Here are Poisson's ratio, Young's modulus, mean nearest-neighbour distance and longitudinal speed of sound of 12 crystals of three elements. Every number comes from a Stillinger-Weber calculation in LAMMPS 22 Jul 2025.

```
crystal   structure  Poisson's ratio  Young's modulus (GPa)  mean nearest-neighbour distance (Å)  longitudinal speed of sound (km/s)
ZnCd3Se4         Pc             0.27                   79.5                                 2.54                               4.183
Hg5Te4Se         Cm             0.35                   40.6                                 2.73                               2.808
Cd4HgTe5       Imm2             0.31                   49.0                                 2.80                               3.273
Hg5Te4Se       Imm2             0.35                   40.3                                 2.73                               2.799
Zn3TeSe2      I-4m2             0.32                   81.8                                 2.50                               4.629
CdHg2Te3       P3m1             0.33                   43.0                                 2.80                               2.951
Hg5Se2S3      I-4m2             0.34                   58.3                                 2.57                               3.367
Zn3TeSe2       Imm2             0.31                   86.5                                 2.49                               4.695
ZnHg2S3        Imm2             0.37                   56.7                                 2.41                               3.818
Cd4Se3S       P-43m             0.25                   83.6                                 2.57                               4.249
Cd2SeS          R3m             0.24                   89.1                                 2.55                               4.447
Hg6Se5S          R3             0.34                   52.5                                 2.59                               3.134
```

Of all entries, Zn3TeSe2 (Imm2) has the highest longitudinal speed of sound, at 4.695 km/s. Hg5Te4Se (Imm2) has the lowest, at 2.799 km/s. As a rule, longitudinal speed of sound and Young's modulus go up together here: a higher longitudinal speed of sound mostly comes with a higher Young's modulus. Compare Cd4HgTe5 with Hg6Se5S: longitudinal speed of sound 3.273 km/s against 3.134 km/s, so Cd4HgTe5 has the higher longitudinal speed of sound. Its Young's modulus, 49.0 GPa, is still lower than the 52.5 GPa of Hg6Se5S. For the 7 entries that contain mercury, the average longitudinal speed of sound comes to 3.164 km/s, and for the remainder to 4.441 km/s.